## Table of electron affinity, band gap, surface energy and ionisation energy for films that contain mercury

Calculated data: electron affinity, band gap, surface energy and ionisation energy of 12 films that contain mercury. Method: PBEsol. Program: VASP.

| crystal | crystal structure | film | electron affinity (eV) | band gap (eV) | surface energy (J/m²) | ionisation energy (eV) |
|---|---|---|---|---|---|---|
| MgCdHgTe3(010) | Imm2 | 9.2 Å | 4.003 | 1.31 | 0.267 | 5.3 |
| K2HgO2(100) | I4/mmm | 5.8 Å | 2.517 | 0.57 | 0.501 | 3.1 |
| HgCdTe2(11-20) | R3m | 4.6 Å | 3.581 | 1.60 | 0.189 | 5.2 |
| K4HgP2(11-20) | R-3m | 8.4 Å | 2.403 | 0.41 | 0.323 | 2.8 |
| Zn3Hg2S5(11-20) | R3m | 7.8 Å | 4.396 | 1.49 | 0.292 | 5.9 |
| Hg6Te5Se(010) | Cm | 6.8 Å | 4.249 | 0.71 | 0.200 | 5.0 |
| KHgSb(11-20) | P6_3/mmc | 7.2 Å | 3.624 | 0.26 | 0.376 | 3.9 |
| MgCd2HgSe4(010) | Cm | 8.6 Å | 4.392 | 1.40 | 0.327 | 5.8 |
| Hg2TeSe(11-20) | P3m1 | 4.5 Å | 3.774 | 1.51 | 0.115 | 5.3 |
| ZnHg3Te2Se2(010) | Cm | 6.6 Å | 4.252 | 0.88 | 0.217 | 5.1 |
| Hg5Te2Se2S(11-20) | R3m | 8.8 Å | 4.536 | 0.61 | 0.136 | 5.1 |
| Cd4HgSe4S(11-20) | R3m | 8.6 Å | 4.473 | 1.18 | 0.302 | 5.7 |

A larger band gap mostly goes with a higher ionisation energy in this table. An example that breaks the trend is HgCdTe2(11-20), whose band gap of 1.60 eV is larger than the 1.40 eV of MgCd2HgSe4(010), but whose ionisation energy of 5.2 eV is lower than the 5.8 eV of MgCd2HgSe4(010). Split the table by whether the crystals contain potassium. The 3 that do have a mean band gap of 0.41 eV. The others average 1.19 eV.